### Computed density, formation energy and density of states near the Fermi level of crystals of space group P-6m2

Listed here are 18 crystals of space group P-6m2 together with their density, formation energy and density of states near the Fermi level. The calculations used PBEsol as implemented in VASP. Unlike the other columns, the mean atomic mass needs no calculation beyond the formula.

```
crystal	density (g/cm³)	mean atomic mass (u)	formation energy (eV/atom)	DOS within 0.2 eV of the Fermi level (states/eV per atom)
ScAuSi	8.662	90	-0.834	0.37
Cd4CuAs3	7.136	92	0.137	0.32
TaVPC	7.523	69	0.036	0.64
ScHg2Se3F	8.425	100	-1.062	0.13
Zr3Hf2Ga	9.136	117	-0.112	0.87
Sc2NiGeN4	4.826	35	-0.617	0.73
Cs2ZrPCl	3.613	85	-0.780	1.13
Zn3Au	10.890	98	-0.079	0.22
Ag3Au	12.935	130	-0.021	0.28
Ba2Cu2AsP	6.017	85	-0.775	0.16
InAg2Au	12.084	132	0.007	0.25
Ni2SnBi	10.431	111	-0.183	0.54
InPd2Sb	9.433	112	-0.463	0.49
BaAlPt	7.468	120	-0.665	0.88
LiCd7	8.192	99	-0.051	0.28
AgAu2Bi	13.199	178	0.080	0.41
Li2NbCuO4	4.285	29	-1.776	0.27
K2NbCuO4	4.022	37	-1.641	0.19
```

AgAu2Bi and Cs2ZrPCl mark the two ends of the range in density, with 13.199 g/cm³ and 3.613 g/cm³. As a rule, the entries with a higher density are also those with a higher mean atomic mass. Compare Zn3Au with BaAlPt. Zn3Au has the higher density, 10.890 g/cm³ against 7.468 g/cm³, and still its mean atomic mass of 98 u is lower than the 120 u of BaAlPt. The lower density of BaAlPt comes entirely from the space its atoms occupy. Its volume per atom is 26.636 Å³, compared with 14.986 Å³ for Zn3Au, and this more than offsets its heavier atoms.